Listed below are 13 boron-doped crystals that contain oxygen with their change in volume per atom and distance to the site's neighbours. All values were calculated with SevenNet-l3i5, using SevenNet.

\begin{tabular}{lrrrr}
\hline
crystal & crystal structure & defect & change in volume (\%) & mean distance to neighbours (Å) \\
\hline
GeNi2O4 & spinel & B-doped, cell of 28 atoms & -6.39 & 1.54 \\
TiSiO4 & C2 & B-doped, cell of 36 atoms & -4.03 & 1.46 \\
Si3GeO8 & Cmmm & B-doped, cell of 24 atoms & 2.13 & 1.94 \\
MgSiO3 & C2/c & B-doped, cell of 40 atoms & -2.57 & 1.51 \\
LaCO & C2/m & B-doped, cell of 24 atoms & 0.55 & 1.38 \\
Mg2GeSnO6 & R3 & B-doped, cell of 40 atoms & 1.19 & 2.01 \\
Y2Si3N4O3 & P-42\_1m & B-doped, cell of 48 atoms & -1.55 & 1.60 \\
SiO2 & C2/c & B-doped, cell of 24 atoms & -3.75 & 1.47 \\
ScZnInO4 & R3m & B-doped, cell of 28 atoms & -0.63 & 1.51 \\
MgO2 & Pa-3 & B-doped, cell of 48 atoms & 1.49 & 1.30 \\
Y2CN2O2 & P6\_3/mmc & B-doped, cell of 42 atoms & 0.51 & 1.34 \\
SrSiO3 & C2/c & B-doped, cell of 30 atoms & -1.62 & 1.48 \\
ZnSb2O4 & P4\_2/mbc & B-doped, cell of 28 atoms & -5.25 & 2.02 \\
\hline
\end{tabular}

The distance to the site's neighbours and the change in volume per atom show no obvious connection here. The smallest change in volume per atom is that of B-doped GeNi2O4, -6.39 %. The largest is that of B-doped Si3GeO8, 2.13 %.